## Films with (11-20) faces and their calculated ionisation energy, electron affinity and band gap

The table below lists the ionisation energy, electron affinity and band gap of 7 films with (11-20) faces. All values were calculated with revPBE+D3(BJ) in SIESTA. The geometries entering these calculations come from a prior relaxation with PBEsol.

```
crystal             crystal structure   film  ionisation energy (eV)  electron affinity (eV)  band gap (eV)
GaAlSb2(11-20)                    R3m  8.7 Å                   4.471                    3.76          0.712
MgGeN2(11-20)                    P3m1  6.4 Å                   4.697                    3.49          1.205
Al3In2As2P3(11-20)                R3m  4.0 Å                   5.464                    3.43          2.033
AlB2N3(11-20)                    P3m1  8.2 Å                   5.123                    2.87          2.248
Li2Ag2BrCl3(11-20)                R3m  9.5 Å                   6.135                    3.48          2.655
LaGaO3(11-20)                    R-3c  8.3 Å                   5.931                    3.05          2.881
MgZn3CdS5(11-20)                  R3m  5.8 Å                   5.840                    2.92          2.917
```

- Among the crystals in the table, MgZn3CdS5(11-20) has the largest band gap (2.917 eV) and GaAlSb2(11-20) has the smallest band gap (0.712 eV).
- In most cases, a higher ionisation energy goes together with a larger band gap.
- A comparison of Li2Ag2BrCl3(11-20) with MgZn3CdS5(11-20) runs against this tendency: Li2Ag2BrCl3(11-20) has a higher ionisation energy (6.135 eV against 5.840 eV), and yet its band gap, 2.655 eV, is smaller than the 2.917 eV of MgZn3CdS5(11-20).